### Progress table: change in volume per atom and substitution energy of point defects in crystals that contain nitrogen

In this round I calculated change in volume per atom and substitution energy for 14 point defects in crystals that contain nitrogen using VASP 6.6.1 with LDA, and I list the values here.

```
crystal   crystal structure                                                                 defect  change in volume (%)  substitution energy (eV)
Si3N4                  P31c                                              B-doped, cell of 28 atoms                -2.780                      2.71
V3Bi3N8                  Pm                                             Si-doped, cell of 28 atoms                -0.355                     -1.92
GaN                  Cmc2_1  Al-doped, +1.2% biaxial strain in the (11-20) plane, cell of 32 atoms                -0.269                     -1.80
YSc2N3                P-3m1                                             Hf-doped, cell of 24 atoms                -0.202                     -0.87
ScAlInN3               P3m1                                             Sn-doped, cell of 24 atoms                -0.094                      1.03
WMo3N4                P-6m2                                              O-doped, cell of 32 atoms                 0.253                     -0.43
GaInN2                 P3m1   O-doped, +0.75% biaxial strain in the (0001) plane, cell of 36 atoms                 0.486                     -2.15
BN                 wurtzite                                              O-doped, cell of 36 atoms                 0.584                      2.93
TaNbVN3                P3m1                                             Hf-doped, cell of 24 atoms                 0.633                     -0.19
GaIn3N4                  Pm                                             Cd-doped, cell of 32 atoms                 1.982                      3.07
InAlN2                 P3m1                                             Sn-doped, cell of 36 atoms                 2.450                      3.52
MgGeN2               Pna2_1                                             In-doped, cell of 32 atoms                 2.650                      3.82
ZrHfTiN3               P3m1                                             Bi-doped, cell of 24 atoms                 3.748                      8.02
Si5GeN8                 I-4                                             Sb-doped, cell of 28 atoms                 4.790                      5.64
```

- Broadly, a crystal with a higher substitution energy also has a larger change in volume per atom in these results.
- The trend does not hold for B-doped Si3N4 and O-doped GaInN2. Although the substitution energy of B-doped Si3N4 is higher (2.71 eV compared with -2.15 eV), its change in volume per atom of -2.780 % is smaller than the 0.486 % of O-doped GaInN2.
- Sb-doped Si5GeN8 comes out with the largest change in volume per atom in the table, 4.790 %, while the smallest change in volume per atom, -2.780 %, belongs to B-doped Si3N4.

The defects are neutral, and their energies are for atoms exchanged with the pure elements.